This table contains 12 crystals of four elements together with their mean nearest-neighbour distance, density and formation energy, each calculated with PBE as implemented in VASP.

| crystal | structure | mean nearest-neighbour distance (Å) | density (g/cm³) | formation energy (eV/atom) |
|---|---|---|---|---|
| Sr4Zr3TiO12 | Im-3m | 2.208 | 5.13 | -3.23 |
| Cs2ScTa2O8 | P4/mmm | 2.288 | 5.84 | -2.33 |
| Ba2BiSbO6 | R-3 | 2.204 | 7.21 | -2.04 |
| Mg2Zn3CdO6 | Cm | 2.008 | 4.81 | -1.76 |
| MgCdSn2O4 | Amm2 | 2.137 | 5.79 | -1.40 |
| ZrHfCoP | P2_1/m | 2.480 | 9.09 | -0.94 |
| Ti2CoAuP2 | Pmn2_1 | 2.425 | 8.03 | -0.69 |
| NiPt7Si7Ge | Pm | 2.413 | 11.57 | -0.62 |
| ZnCd2NiSe4 | Pm | 2.483 | 5.39 | -0.43 |
| MnCu2SnSe4 | I-42m | 2.474 | 5.28 | -0.33 |
| Ga3In3SbAs5 | Pm | 2.570 | 5.25 | -0.23 |
| GeSnPb8C6 | F-43m | 2.443 | 8.53 | 1.32 |

In general, the mean nearest-neighbour distance is larger where the formation energy is higher. Compared with Sr4Zr3TiO12, Mg2Zn3CdO6 has a higher formation energy (-1.76 eV/atom against -3.23 eV/atom) and nevertheless a smaller mean nearest-neighbour distance (2.008 Å against 2.208 Å).

The calculations give no information on the synthesizability of all of these crystals. Several exist only as computed structures.